# Calculated Debye temperature, longitudinal speed of sound, Poisson's ratio and minimum optical phonon frequency of crystals of space group C2/m

The table below lists the Debye temperature, longitudinal speed of sound, Poisson's ratio and minimum optical phonon frequency of 17 crystals of space group C2/m, calculated with MEAM in LAMMPS 22 Jul 2025.

\begin{tabular}{lrrrr}
\hline
crystal & elastic Debye temperature (K) & longitudinal speed of sound (km/s) & Poisson's ratio & min. optical phonon at Γ (cm⁻¹) \\
\hline
Co3Pd2 & 502.33 & 6.6 & 0.303 & 185.3 \\
CoNi4 & 483.56 & 6.0 & 0.298 & 176.6 \\
FeCo3 & 444.24 & 6.0 & 0.337 & 129.1 \\
CoNi6 & 483.88 & 6.0 & 0.295 & 149.7 \\
MnCoNi6 & 456.62 & 5.8 & 0.311 & 143.0 \\
MnCo3 & 432.61 & 5.7 & 0.329 & 132.4 \\
MnFeNi2 & 416.60 & 5.6 & 0.334 & 134.7 \\
Ni5Pd & 426.33 & 5.6 & 0.314 & 131.4 \\
Co2Cu & 416.92 & 5.5 & 0.322 & 129.8 \\
Ni4Pd & 414.36 & 5.5 & 0.320 & 139.7 \\
CoCu2 & 383.48 & 5.4 & 0.345 & 104.8 \\
Ni3Cu4 & 407.20 & 5.3 & 0.316 & 116.9 \\
Ni5Pt & 395.63 & 5.2 & 0.317 & 99.6 \\
Cu2Pd5 & 275.77 & 4.5 & 0.386 & 87.6 \\
Ni4Pt3 & 305.54 & 4.5 & 0.358 & 95.4 \\
CoPt & 298.36 & 4.5 & 0.361 & 105.7 \\
Cu6Pt & 301.22 & 4.4 & 0.359 & 84.7 \\
\hline
\end{tabular}

Among these crystals, the highest minimum optical phonon frequency belongs to Co3Pd2, at 185.3 cm⁻¹, and the lowest to Cu6Pt, at 84.7 cm⁻¹. Where the minimum optical phonon frequency is higher, the Debye temperature is in most cases higher too. For Ni4Pd and FeCo3, the tendency is reversed. Although Ni4Pd has the higher minimum optical phonon frequency (139.7 cm⁻¹ against 129.1 cm⁻¹), its Debye temperature of 414.36 K is lower than that of FeCo3, 444.24 K. Split by whether they contain platinum, the crystals give mean values of minimum optical phonon frequency of 96.3 cm⁻¹ for the 4 that do and 135.5 cm⁻¹ for those that do not.